**Calculated elastic constant C13, volume per atom, Young's modulus and longitudinal speed of sound for crystals of three elements**

Here are 9 crystals of three elements, and for each one we've got the elastic constant C13, volume per atom, Young's modulus and longitudinal speed of sound, computed with PBEsol using VASP.

```
crystal,structure,C13 (GPa),volume per atom (Å³),Young's modulus (GPa),longitudinal speed of sound (km/s)
Ga4InSb5,I-4,36,29.72,70.8,3.93
Sn2TeS,R-3m,41,27.13,77.5,3.94
Zn3Te2Se,I-4m2,44,26.04,65.4,3.96
ZnHg2S3,P3m1,48,23.31,52.1,3.66
AgSbTe2,R-3m,52,26.95,58.1,3.47
SrPd2O6,P-31m,67,13.66,89.9,5.13
In3SbN2,I-4m2,78,20.72,20.4,3.75
CdSnO2,P4/mmm,90,14.46,100.1,4.77
Ti2Ni3S2,R-3m,112,13.01,160.3,6.13
```

- Volume per atom and elastic constant C13 mostly pull in opposite directions in this table.
- One exception is AgSbTe2 against Zn3Te2Se: AgSbTe2 has the larger volume per atom (26.95 Å³ versus 26.04 Å³), but its elastic constant C13 is higher, 52 GPa versus 44 GPa.
- The range of volume per atom runs from 13.01 Å³ for Ti2Ni3S2 up to 29.72 Å³ for Ga4InSb5.
- Averaged over the 3 crystals that contain tellurium, volume per atom comes to 26.71 Å³. For all the others it's 19.15 Å³.